## Band gaps of crystals that contain scandium

The table lists the band gaps of 15 crystals that contain scandium, calculated with mBJ in VASP. Structure relaxation had been done separately with r2SCAN. Unlike the other columns, the mean atomic mass is not calculated but taken from the formula.

```
crystal     structure  mean atomic mass (u)  band gap (eV)
ScTi2AuO6       I-42m                 43.37            1.1
LuScC3N6           Cm                 30.91            3.1
YScGa2N4         P4mm                 41.17            1.5
Sc2Zr2O7        Fd-3m                 34.94            3.2
Sc3Al2InN6       Pmm2                 32.31            2.0
ScZn4InO7    P6_3/mmc                 41.02            3.0
Sc2AlIn2N5        R3m                 41.66            2.0
Sc3InN4          C2/c                 38.21            2.0
Sr2ScNbO6      P4/mmm                 40.91            1.6
Sc3AlGaN5        Cmcm                 30.16            1.4
YSc3AlN5         Imm2                 32.08            1.2
LuScO3            R-3                 53.58            5.5
ScTa2InO8          P2                 54.14            5.1
YSc2InN4       P4/mmm                 43.71            1.3
Sc2Ge2O7         C2/c                 31.56            5.9
```

- No clear trend links the band gap to the mean atomic mass here.
- For the 7 crystals that contain oxygen, the mean band gap is 3.6 eV, against 1.8 eV for the rest.
- Of all entries, Sc2Ge2O7 has the largest band gap (5.9 eV) and ScTi2AuO6 the smallest band gap (1.1 eV).